Results for films that contain iodine: band gap and electron affinity

Here we collect band gap and electron affinity of 11 films that contain iodine, each value calculated with SCAN using VASP 6.6.1. Before these calculations, another method, PBEsol, relaxes the crystal structures.

| crystal | crystal structure | film | band gap (eV) | electron affinity (eV) |
|---|---|---|---|---|
| KI(001) | rock salt | 10.5 Å | 4.71 | 1.24 |
| CsI(110) | rock salt | 8.1 Å | 3.95 | 1.27 |
| Na4H2ICl(11-20) | – | 7 Å, I at the surface | 3.88 | 1.66 |
| LiIO3(10-10) | P6_3 | 18.7 Å | 3.84 | 2.92 |
| KIO3(010) | P2_1/m | 9.6 Å | 3.72 | 2.99 |
| Mg3H2I2Cl2(100) | – | 7 Å, I at the surface | 2.87 | 3.03 |
| CsI3(010) | Pnma | 13.6 Å | 2.11 | 3.78 |
| Cs2ZrI6(111) | Fm-3m | 20.0 Å | 2.11 | 3.69 |
| InI(001) | Cmcm | 14.1 Å | 1.85 | 3.49 |
| Mg2AsI(11-20) | P3m1 | 4.1 Å | 1.76 | 3.47 |
| Cd2P3I(001) | C2/c | 3.7 Å | 1.58 | 3.47 |

Among these crystals, KI(001) shows the largest band gap (4.71 eV), while Cd2P3I(001) shows the smallest (1.58 eV). The band gap and the electron affinity tend to move in opposite directions: a larger band gap usually comes with a smaller electron affinity.

CsI3(010) and Cd2P3I(001) do not fit the tendency. With the larger band gap (2.11 eV against 1.58 eV), CsI3(010) still has the larger electron affinity (3.78 eV against 3.47 eV). The band gap hardly separates Na4H2ICl(11-20) (3.88 eV) from LiIO3(10-10) (3.84 eV). The electron affinity does, with 1.66 eV against 2.92 eV.